### Point defects in crystals that contain zinc and their distance to the site's neighbours and change in volume per atom

Listed here are 9 point defects in crystals that contain zinc with their distance to the site's neighbours and change in volume per atom, calculated with r2SCAN in VASP 6.6.1.

| crystal | crystal structure | defect | mean distance to neighbours (Å) | change in volume (%) |
|---|---|---|---|---|
| Zn5Cd3S8 | P3m1 | 4.17% Cl | 2.6506 | 1.619 |
| MgZn2Cd3O6 | P3m1 | Al-doped, cell of 36 atoms | 1.8114 | -0.873 |
| ScZnInO4 | R3m | Al-doped, cell of 28 atoms | 1.8215 | -0.181 |
| ZnGeN2 | P3m1 | 11.1% Bi | 2.2728 | 4.552 |
| ZnCdTe2 | P3m1 | 16.7% In | 2.9833 | 1.323 |
| Zn2SeS | P3m1 | 8.33% Sb | 2.5511 | 0.939 |
| ZrZnF6 | Fm-3m | 4.17% O | 2.0162 | 0.298 |
| Zn2PBr | P3m1 | Si-doped, cell of 36 atoms | 2.3292 | 0.762 |
| LiZn3 | P6_3/mmc | 8.33% Ag | 2.7219 | 1.810 |

The change in volume per atom tends to be larger in crystals whose distance to the site's neighbours is larger. The tendency does not hold for ZnCdTe2 with 16.7% In and ZnGeN2 with 11.1% Bi. Although the distance to the site's neighbours of ZnCdTe2 with 16.7% In is larger (2.9833 Å against 2.2728 Å), its change in volume per atom is smaller (1.323 % against 4.552 %).